Listed here are 13 crystals of three elements with their mean nearest-neighbour distance, maximum atomic spin moment and degree of spin polarisation near the Fermi level, each obtained from an rVV10 calculation in the unnamed plane-wave code.

| crystal | structure | mean nearest-neighbour distance (Å) | max. spin moment of an atom (μB) | degree of spin polarisation (%) |
|---|---|---|---|---|
| CoPd5I2 | I4/mmm | 2.7515 | 2.33 | 39 |
| RuPBr | P-6m2 | 2.5719 | 2.83 | 21 |
| Ga2Fe2Se5 | P-3m1 | 2.4968 | 2.95 | 62 |
| ScVBr6 | P-31m | 2.5829 | 1.74 | 100 |
| ReMoS4 | P-6m2 | 2.4308 | 0.38 | 25 |
| NbFeS4 | P-6m2 | 2.4063 | 1.61 | 23 |
| Ga2Fe2Te5 | P-3m1 | 2.7124 | 2.63 | 66 |
| TiTeS | P-6m2 | 2.6506 | 0.13 | 23 |
| TiVTe4 | P2/m | 2.7657 | 1.38 | 55 |
| ReSn2S6 | P-3m1 | 2.5520 | 0.65 | 52 |
| CrGa2S4 | P-3m1 | 2.3494 | 3.13 | 49 |
| Pt2MoS6 | C2/m | 2.4362 | 1.28 | 69 |
| VMoCl6 | P-31m | 2.4088 | 1.44 | 79 |

At 3.13 μB, the maximum atomic spin moment of CrGa2S4 is the largest in the set, while TiTeS comes lowest with 0.13 μB. Here, maximum atomic spin moment seems unrelated to mean nearest-neighbour distance. The 3 crystals that contain gallium have a mean maximum atomic spin moment of 2.90 μB, and the others one of 1.38 μB.